# Calculated maximum shift of a host atom and gap between filled and empty levels of point defects in crystals that contain tin

The table lists the maximum shift of a host atom and gap between filled and empty levels of 6 point defects in crystals that contain tin, as calculated with rev-vdW-DF2 in CP2K 2026.2.

<table>
<tr><th>crystal</th><th>crystal structure</th><th>defect</th><th>max. shift of a host atom (Å)</th><th>gap between filled and empty levels (eV)</th></tr>
<tr><td>SnSb2Te4</td><td>R-3m</td><td>Te-on-Sn antisite, cell of 28 atoms</td><td>0.134</td><td>0.000</td></tr>
<tr><td>PtSn2Se5S</td><td>P3m1</td><td>S-on-Sn antisite (site 2 of 2), cell of 36 atoms</td><td>0.110</td><td>0.000</td></tr>
<tr><td>SnPbTeSe</td><td>R3m</td><td>Sn vacancy, cell of 27 atoms</td><td>0.199</td><td>0.000</td></tr>
<tr><td>PtSnS4</td><td>P2/m</td><td>S-on-Pt antisite, −2.25% biaxial strain in the (001) plane, cell of 24 atoms</td><td>0.585</td><td>0.675</td></tr>
<tr><td>HfSnS4</td><td>P3m1</td><td>S vacancy (site 1 of 4), cell of 23 atoms</td><td>0.818</td><td>0.723</td></tr>
<tr><td>Si3Sn3N8</td><td>Pm</td><td>Si-on-Sn antisite (site 2 of 3), cell of 28 atoms</td><td>0.405</td><td>1.496</td></tr>
</table>

Crystals with a larger maximum shift of a host atom tend to have a larger gap between filled and empty levels as well. One exception is given by the S-on-Pt antisite in PtSnS4, whose maximum shift of a host atom (0.585 Å) is larger than that of the Si-on-Sn antisite in Si3Sn3N8 (0.405 Å) while its gap between filled and empty levels (0.675 eV) is smaller than that of the Si-on-Sn antisite in Si3Sn3N8 (1.496 eV).